Calculated values of distance to the site's neighbours and change in volume per atom are tabulated for 7 point defects in crystals that contain zirconium. The method is SevenNet-0 and the program SevenNet 0.13.0.

| crystal | crystal structure | defect | mean distance to neighbours (Å) | change in volume (%) |
|---|---|---|---|---|
| ZrHf3O8 | Pmm2 | Si-doped, cell of 24 atoms | 1.69 | -1.72 |
| ZrHf2TiO8 | P-42m | Ta-doped, cell of 48 atoms | 2.15 | -0.75 |
| ZrTiN2 | R-3m | 14.3% V | 2.18 | -0.53 |
| ZrHfN2 | P-6m2 | 5.56% C | 2.29 | 0.41 |
| Zr2CN | R-3m | 14.3% B | 2.37 | 0.80 |
| ZrAlCu | Imma | 8.33% Hf | 3.06 | -0.19 |
| ZrV2 | cubic Laves | Hf-doped, cell of 24 atoms | 3.07 | -0.26 |

The largest change in volume per atom belongs to Zr2CN with 14.3% B (0.80 %) and the smallest to Si-doped ZrHf3O8 (-1.72 %). The change in volume per atom and the distance to the site's neighbours tend to rise together. Compare ZrHfN2 with 5.56% C with Hf-doped ZrV2: the change in volume per atom is 0.41 % and -0.26 % respectively, so ZrHfN2 with 5.56% C has the larger change in volume per atom, yet its distance to the site's neighbours is smaller (2.29 Å against 3.07 Å).